### Bulk modulus, mean nearest-neighbour distance and elastic constant C44 for a set of crystals of space group R3m

Here we present bulk modulus, mean nearest-neighbour distance and elastic constant C44 for 10 crystals of space group R3m, all calculated with PET-OMat-S+D3(BJ) in UPET 0.3.1.

\begin{tabular}{lrrr}
\hline
crystal & bulk modulus (GPa) & mean nearest-neighbour distance (Å) & C44 (GPa) \\
\hline
Hg2TeSe & 43.51 & 2.7160 & 11.4 \\
KLaBrN & 45.03 & 2.7722 & 18.4 \\
Mo2TeSeS2 & 57.76 & 2.4794 & 20.5 \\
Al5BiSb4 & 51.68 & 2.6713 & 24.2 \\
AlGa4Sb5 & 49.33 & 2.6547 & 26.3 \\
Al3In2AsP4 & 74.84 & 2.3971 & 32.6 \\
Al5As2P3 & 82.03 & 2.3825 & 38.3 \\
Al4AsP3 & 83.88 & 2.3700 & 39.1 \\
Al4GaP5 & 86.70 & 2.3593 & 42.7 \\
Ti2InNi2P & 143.31 & 2.3615 & 74.2 \\
\hline
\end{tabular}

Crystals with a larger mean nearest-neighbour distance tend to have a lower bulk modulus. The trend does not hold for KLaBrN and Hg2TeSe. Although KLaBrN has the larger mean nearest-neighbour distance (2.7722 Å versus 2.7160 Å), its bulk modulus of 45.03 GPa is higher than the 43.51 GPa of Hg2TeSe. The 5 crystals that contain phosphorus have a mean bulk modulus of 94.15 GPa, compared with 49.46 GPa for the rest.